## Calculated maximum shift of a host atom and density of states near the Fermi level for point defects in crystals that contain lead

For 7 point defects in crystals that contain lead, the table gives the maximum shift of a host atom and density of states near the Fermi level as calculated in Quantum ESPRESSO 7.5 at the PBEsol level.

| crystal | crystal structure | defect | max. shift of a host atom (Å) | DOS within 0.4 eV of the Fermi level (states/eV per atom) |
|---|---|---|---|---|
| Ru4Pb4O13 | F-43m | O vacancy (site 1 of 3), cell of 41 atoms | 0.13 | 0.56 |
| Li4ZnRh2Pb | R3m | Zn-on-Li antisite (site 4 of 4), cell of 32 atoms | 0.22 | 0.36 |
| Au2PbP2 | Cmcm | P vacancy, cell of 29 atoms | 1.61 | 0.31 |
| TiNbPb2O6 | P4/mmm | O vacancy (next to 2 Nb), cell of 29 atoms | 0.19 | 0.29 |
| PbHCl | P6_3/mmc | F interstitial, cell of 25 atoms | 1.54 | 0.13 |
| YPbPS | P4/mmm | S-on-P antisite, cell of 32 atoms | 0.09 | 0.13 |
| SiGe2Pb | P-4m2 | O interstitial, cell of 33 atoms | 0.63 | 0.12 |

The P vacancy in Au2PbP2 has the largest maximum shift of a host atom in the table, 1.61 Å, and the S-on-P antisite in YPbPS has the smallest maximum shift of a host atom, 0.09 Å. No clear trend links the maximum shift of a host atom to the density of states near the Fermi level across these crystals.